**Table of net spin moment per atom and band gap for crystals that contain sulfur**

This memo reports net spin moment per atom and band gap for 14 crystals that contain sulfur. All values come from r2SCAN calculations in VASP.

```
crystal	structure	net moment per atom (μB)	band gap (eV)
Ti2NbVS8	P2/m	0.1	0.0
MnS	rock salt	2.5	0.0
ScCr2CuS4	P4/mmm	0.0	0.0
CoS2	Pa-3	0.3	0.0
NiCu2SnS4	I-4	0.2	0.0
Fe4Se3S3	R32	1.1	0.0
HfTiV2S8	Cmm2	0.2	0.0
HoS	rock salt	1.8	0.0
Mn2BeSeS2	P3m1	1.7	0.5
LaCrS3	R-3c	0.0	0.7
MnCd3S4	Pmm2	0.0	1.6
CsCrS2	R-3m	0.8	1.7
MnS	R-3m	0.0	1.7
MnSO4	Cmcm	0.8	2.7
```

In this set the band gap does not follow the net spin moment per atom in any clear way.